Exercise: comparing basal-plane phonon-limited electron mobility at 300 K, basal-plane lattice thermal conductivity at 300 K and elastic constant C12 across crystals of space group P3m1 that contain nitrogen

We start from a table of 7 crystals of space group P3m1 that contain nitrogen. The columns give the basal-plane phonon-limited electron mobility at 300 K, basal-plane lattice thermal conductivity at 300 K and elastic constant C12, which were obtained from PBEsol calculations run in Quantum ESPRESSO 7.5. For the mobility, the bands were fitted to HSE06 in VASP, and the electron–phonon couplings come from a GGA in Quantum ESPRESSO. Calculations like these do not show whether all of these crystals can be made, and some of them exist only on paper.

```
crystal,basal-plane phonon-limited electron mobility at 300 K (cm²/(V s)),basal-plane lattice thermal conductivity at 300 K (W/(m K)),C12 (GPa)
Al2InN3,718,98.5,107.90
YAlN2,397,24.7,92.31
ScAlInN3,187,10.0,132.25
ScGaInN3,260,6.2,140.01
AlBN2,97,26.5,160.30
YScInN3,180,9.5,111.04
GaBPN,877,162.6,80.37
```

Of all the crystals listed, AlBN2 has the highest elastic constant C12, 160.30 GPa, while GaBPN has the lowest, 80.37 GPa. In most rows, the basal-plane phonon-limited electron mobility at 300 K is lower when the elastic constant C12 is higher. This is a tendency rather than a strict rule. A departure from this is found for ScGaInN3 and YScInN3. Although the elastic constant C12 of ScGaInN3 is higher (140.01 GPa versus 111.04 GPa), its basal-plane phonon-limited electron mobility at 300 K is higher (260 cm²/(V s) versus 180 cm²/(V s)).